# Refractive index at 589 nm and formation energy of crystals that contain silver from calculation

Below are 10 crystals that contain silver. For each one, VASP calculations at the r2SCAN level give the refractive index at 589 nm and formation energy shown.

| crystal | structure | refractive index at 589 nm | formation energy (eV/atom) |
|---|---|---|---|
| Ca2Ag3AuSi2S8 | P2 | 2.73 | -0.941 |
| Ga8AgAu | C222 | 2.34 | 0.022 |
| NaAl2Ag3B2S8 | C2 | 2.55 | -0.734 |
| AgGaS2 | I-42d | 2.76 | -0.639 |
| Ag3Sn | Imm2 | 1.81 | 0.059 |
| AgAuSn8 | C222 | 2.70 | 0.088 |
| Ca2AgAu3Si2S8 | P2 | 2.71 | -0.906 |
| In8AgAu | C222 | 1.51 | -0.086 |
| Ag4TeSe5 | I4/m | 2.93 | -0.077 |
| NbCo2Ag | Heusler | 3.60 | 0.263 |

The formation energy goes up and down with no clear dependence on the refractive index at 589 nm. Of all entries, NbCo2Ag shows the highest refractive index at 589 nm (3.60) and In8AgAu the lowest (1.51).